**Calculated layer spacing and band gap for sheets that contain thallium**

Listed below are layer spacing and band gap of 12 sheets that contain thallium. All values were calculated with rev-vdW-DF2 using VASP 6.6.1.

| crystal | form | layer spacing (Å) | band gap (eV) |
|---|---|---|---|
| Tl4O3 | 2 layers | 10.413 | 0.98 |
| LuTlPI | parallel, Tl over I | 9.274 | 1.49 |
| GaTlTeSe | 2 layers | 8.348 | 0.28 |
| TlAuI4 | 2 layers | 6.470 | 0.27 |
| TlI | 3 layers | 6.459 | 2.15 |
| Tl2O | 2 layers | 6.427 | 0.90 |
| TlF | 2 layers | 6.216 | 3.23 |
| Tl2ICl | 2 layers | 6.206 | 1.63 |
| Ti2Tl2AsPSe10 | 2 layers | 5.739 | 0.81 |
| Al2InTlBr8 | 2 layers | 5.728 | 2.29 |
| Tl3As5O9 | 2 layers | 5.685 | 0.00 |
| AlTlBr4 | 2 layers | 5.680 | 2.59 |

At the ends of the band gap range stand Tl3As5O9, with 0.00 eV, and TlF, with 3.23 eV. In these data, layer spacing does not follow band gap in any clear way. Averaged over the 3 crystals that contain oxygen, the band gap is 0.63 eV, against 1.64 eV for the rest.